Sheets that contain sulfur compared by density of states near the Fermi level and work function

The table below lists the density of states near the Fermi level and work function of 6 sheets that contain sulfur, all calculated with LDA in GPAW 26.7.0. Keep in mind that the geometries come from a PBE+D3(BJ) relaxation carried out beforehand.

| crystal | form | DOS within 0.2 eV of the Fermi level (states/eV per atom) | work function (eV) |
|---|---|---|---|
| Hf2TaSe4S2 | 2 layers | 0.3 | 5.35 |
| WMoTe2S2 | 2 layers | 0.4 | 5.08 |
| ReMoSe2S2 | 2 layers | 0.4 | 4.51 |
| ReWS4 | single layer | 0.5 | 4.58 |
| NbMoS4 | 2 layers | 0.5 | 6.34 |
| TiTaTe2S2 | single layer | 0.6 | 4.88 |

The work function ranges from 4.51 eV for ReMoSe2S2 to 6.34 eV for NbMoS4. The work function does not follow the density of states near the Fermi level in any recognisable way in this set.